For 15 films with (001) faces, we calculated the ionisation energy and band gap with HSE06, using Quantum ESPRESSO 7.5. The results are collected in the table below. The crystal structures had been relaxed with r2SCAN before these calculations.

```
crystal       crystal structure    film  ionisation energy (eV)  band gap (eV)
CaSO4(001)                 Cmcm   7.0 Å                    8.36           7.13
CaCl2(001)                 Pnnm   4.1 Å                    8.94           6.85
CaBr2(001)               rutile   8.8 Å                    7.38           5.32
CaMoO4(001)              I4_1/a   8.5 Å                    8.53           4.83
LiScO2(001)            P4_12_12   6.6 Å                    5.88           4.51
NaHS(001)                P2_1/m  11.6 Å                    5.94           4.31
ZrTiO4(001)                P2_1   5.1 Å                    5.54           4.16
CsAgCl2(001)               Cmcm  11.1 Å                    6.44           4.13
SiO2(001)                rutile   4.0 Å                    8.08           3.89
CdCl2(001)                 Pnnm   5.8 Å                    8.18           3.69
SrS(001)              rock salt  14.9 Å                    5.14           3.50
TiO2(001)                rutile   7.4 Å                    6.62           3.12
BaO(001)              rock salt   8.4 Å                    3.84           2.94
La3SiI5(001)                P-1   9.1 Å                    4.28           1.05
MgNb2S4(001)               Pnnm   8.4 Å                    4.60           0.56
```

Of all entries, CaSO4(001) shows the largest band gap and MgNb2S4(001) the smallest, at 7.13 eV and 0.56 eV respectively. A larger band gap is mostly accompanied by a higher ionisation energy in this set, though not in every case. An example that departs from the trend is LiScO2(001). Its band gap of 4.51 eV lies above the 3.69 eV of CdCl2(001), yet its ionisation energy is lower: 5.88 eV against 8.18 eV. Taking only the 4 crystals that contain calcium, the mean band gap comes to 6.03 eV. Over all other entries it is 3.26 eV.